# The work function, surface energy and mean nearest-neighbour distance of films with (10-10) faces

We calculated the work function, surface energy and mean nearest-neighbour distance for 12 films with (10-10) faces with PBE in VASP 6.6.1. The results are given in the table.

```json
[
  {"crystal": "SrMg2(10-10)", "crystal structure": "P6_3/mmc", "film": "5.6 Å", "work function (eV)": 2.708, "surface energy (J/m²)": 0.5, "mean nearest-neighbour distance (Å)": 3.27},
  {"crystal": "LiMg2(10-10)", "crystal structure": "R32", "film": "7.9 Å", "work function (eV)": 3.451, "surface energy (J/m²)": 0.7, "mean nearest-neighbour distance (Å)": 3.05},
  {"crystal": "CrGeTe2(10-10)", "crystal structure": "P-3m1", "film": "7.2 Å", "work function (eV)": 4.308, "surface energy (J/m²)": 0.2, "mean nearest-neighbour distance (Å)": 2.80},
  {"crystal": "Al5Mo(10-10)", "crystal structure": "P6_322", "film": "8.5 Å", "work function (eV)": 4.104, "surface energy (J/m²)": 1.9, "mean nearest-neighbour distance (Å)": 2.68},
  {"crystal": "CrSe(10-10)", "crystal structure": "NiAs type", "film": "6.5 Å", "work function (eV)": 4.553, "surface energy (J/m²)": 0.4, "mean nearest-neighbour distance (Å)": 2.62},
  {"crystal": "NiSb(10-10)", "crystal structure": "NiAs type", "film": "13.8 Å", "work function (eV)": 4.525, "surface energy (J/m²)": 0.8, "mean nearest-neighbour distance (Å)": 2.57},
  {"crystal": "CoNiAs2(10-10)", "crystal structure": "P-3m1", "film": "9.4 Å", "work function (eV)": 4.837, "surface energy (J/m²)": 0.9, "mean nearest-neighbour distance (Å)": 2.35},
  {"crystal": "Zr2NbN3(10-10)", "crystal structure": "P-3m1", "film": "11.1 Å", "work function (eV)": 3.770, "surface energy (J/m²)": 2.3, "mean nearest-neighbour distance (Å)": 2.15},
  {"crystal": "HfTa2C3(10-10)", "crystal structure": "P-3m1", "film": "5.5 Å", "work function (eV)": 4.540, "surface energy (J/m²)": 3.7, "mean nearest-neighbour distance (Å)": 2.04},
  {"crystal": "Ti3CN2(10-10)", "crystal structure": "P-3m1", "film": "5.2 Å", "work function (eV)": 3.819, "surface energy (J/m²)": 3.0, "mean nearest-neighbour distance (Å)": 1.94},
  {"crystal": "TiVC2(10-10)", "crystal structure": "R-3m", "film": "5.2 Å", "work function (eV)": 4.075, "surface energy (J/m²)": 3.6, "mean nearest-neighbour distance (Å)": 1.93},
  {"crystal": "CuRhO2(10-10)", "crystal structure": "R-3m", "film": "3.6 Å", "work function (eV)": 5.417, "surface energy (J/m²)": 1.0, "mean nearest-neighbour distance (Å)": 1.84}
]
```

At one end of the range stood SrMg2(10-10), with a mean nearest-neighbour distance of 3.27 Å, the largest mean nearest-neighbour distance in the table. At the other end stood CuRhO2(10-10), with 1.84 Å. The table showed a tendency for the surface energy to be lower in crystals whose mean nearest-neighbour distance was larger. Comparing HfTa2C3(10-10) with CuRhO2(10-10) gave a counterexample. The mean nearest-neighbour distance of HfTa2C3(10-10), 2.04 Å, was larger than that of CuRhO2(10-10), 1.84 Å, whereas its surface energy, 3.7 J/m², was higher than the 1.0 J/m² found for CuRhO2(10-10). Likewise, SrMg2(10-10) did not follow the pattern. Its mean nearest-neighbour distance was 3.27 Å, larger than the 2.80 Å of CrGeTe2(10-10), while its surface energy was 0.5 J/m² and thus higher than the 0.2 J/m² found for CrGeTe2(10-10).